Table: net spin moment per atom and band gap of crystals of three elements

The table below lists the net spin moment per atom and band gap of 11 crystals of three elements, all calculated with LDA+U in VASP. Before these runs, the structures had been relaxed using r2SCAN.

```
crystal          structure  net moment per atom (μB)  band gap (eV)
CsFeBr4             P4/mmm                       0.0          0.702
MnNF                Pmn2_1                       0.0          0.485
NiRh2O4             spinel                       0.0          0.000
CaMnO3    cubic perovskite                       0.0          0.594
La2NiO4             I4/mmm                       0.3          0.583
TiNiO3                 R-3                       0.4          2.534
NbCrO4               I-4m2                       0.5          0.742
SrCoF6                R-3m                       0.6          0.758
CaCoF6                R-3m                       0.6          0.597
BaCoF6                R-3m                       0.6          0.928
Fe2Se3O9            P6_3/m                       0.7          1.601
```

The band gap was largest for TiNiO3 (2.534 eV) and smallest for NiRh2O4 (0.000 eV). A larger net spin moment per atom tended to go with a larger band gap in this table. Against this tendency, the band gap of SrCoF6 (0.758 eV) was smaller than that of TiNiO3 (2.534 eV), even though SrCoF6 had the larger net spin moment per atom (0.6 μB against 0.4 μB). La2NiO4 and CsFeBr4 also went against the trend. La2NiO4 had the larger net spin moment per atom of the two (0.3 μB against 0.0 μB), but its band gap was smaller, at 0.583 eV against 0.702 eV for CsFeBr4. Series: CaCoF6 0.597 eV, SrCoF6 0.758 eV, BaCoF6 0.928 eV. Down the group, the band gap rose at each step.